## Net spin moments per atom for a set of crystals that contain oxygen

Below are net spin moments per atom of 17 crystals that contain oxygen, calculated with PBE using Quantum ESPRESSO. The column of mean atomic mass is taken from the formulas alone.

```
crystal,mean atomic mass (u),net moment per atom (μB)
Ba3Ru2O7 (I4/mmm),60.5,0.348
La3FeO6 (P3m1),56.9,0.500
ZnIn4CuO8 (F-43m),51.2,0.071
VWO4 (P2/c),49.8,0.500
TaCrO4 (I-4m2),49.5,0.500
MnRh2O4 (spinel),46.4,0.714
ScMn2BiO6 (R3),46.0,0.200
CoSbO3 (P4mm),45.7,0.800
ScTi2BiO6 (R3),44.6,0.200
ZnCdNi4O8 (I-4m2),38.6,0.284
VO (R-3m),33.5,0.000
NaYMn2O6 (P-6m2),31.8,0.598
NaCoO2 (Pmmn),28.5,0.500
Fe3PO7 (R3m),28.2,1.364
Li2CrFeO4 (I-4m2),23.2,0.921
Li2VCrO4 (C2/m),22.6,0.000
LiMnPO4 (R-3),22.4,0.714
```

The mean atomic mass and the net spin moment per atom of these crystals vary independently, as far as the table shows. Li2VCrO4 and LiMnPO4 have nearly the same mean atomic mass, 22.6 u and 22.4 u, but clearly different net spin moments per atom, 0.000 μB and 0.714 μB.